Bulk modulus, volume per atom, formation energy and Young's modulus of crystals of space group P2/m

For 17 crystals of space group P2/m, the bulk modulus, volume per atom, formation energy and Young's modulus were calculated with PET-MAD-S 1.6. The calculations were done in UPET. The table shows the results. These results do not prove that the crystals can be made. Some of the crystals exist only on paper.

```
crystal     bulk modulus (GPa)  volume per atom (Å³)  formation energy (eV/atom)  Young's modulus (GPa)
MgInS2I                     34                26.882                     -0.8814                     35
BaSrSi4                     51                24.514                     -0.4163                     80
NaLaZn4P4                   66                19.635                     -0.7502                     99
Cu2AuPdSn4                  83                20.192                     -0.1245                     68
CuAu3Si4                   122                16.800                      0.1705                     79
Ta5Nb                      130                18.177                     -0.0023                     85
Y6ScInN8                   156                14.031                     -1.7622                    267
Y6ScGaN8                   158                13.660                     -1.7409                    245
Y6ScAlN8                   159                13.524                     -1.8466                    255
Au2PdPt                    163                16.276                     -0.0072                     99
ScVMo2                     163                16.180                      0.0999                    164
MgNbMo2                    167                16.751                      0.1982                    182
YSc4InN6                   179                12.071                     -1.7828                    323
YSc8GaN10                  194                11.456                     -1.9639                    347
ZrHfTiRuN4                 248                10.683                     -1.3678                    321
HfTiMo2N4                  272                10.442                     -1.1139                    424
TaMo3N4                    283                10.208                     -0.6750                    413
```

- The table spans values of the Young's modulus from 35 GPa to 424 GPa. The top value is found for HfTiMo2N4. The bottom value is found for MgInS2I.
- When the volume per atom is larger, the Young's modulus is usually lower.
- One exception can be seen when NaLaZn4P4 is compared with CuAu3Si4. NaLaZn4P4 has the larger volume per atom, 19.635 Å³ against 16.800 Å³. But its Young's modulus is higher, 99 GPa against 79 GPa.